The table lists mean nearest-neighbour distance and band gap for 10 crystals of space group R3m that contain oxygen, calculated with r2SCAN+rVV10 in VASP 6.6.1. Unlike the other columns, the mean atomic mass comes from the formula and was not calculated.

```
crystal  mean nearest-neighbour distance (Å)  mean atomic mass (u)  band gap (eV)
HfPbO3                                  2.11                 86.74           3.41
TiBiO3                                  2.03                 60.97           0.00
SrTiO3                                  2.09                 36.70           2.26
ZnSnO3                                  2.03                 46.42           0.38
MgTiO3                                  1.87                 24.03           2.79
SnPbO3                                  2.11                 74.78           2.09
NaNbO3                                  2.01                 32.78           2.77
CaTiO3                                  2.00                 27.19           2.57
MgSO                                    1.88                 24.12           0.00
CaZnO2                                  2.03                 34.36           1.92
```

The band gap drops steadily along MgTiO3 2.79 eV, CaTiO3 2.57 eV, SrTiO3 2.26 eV, where a single element is replaced by the next one down its group. We see no clear relation between the band gap and the mean nearest-neighbour distance here.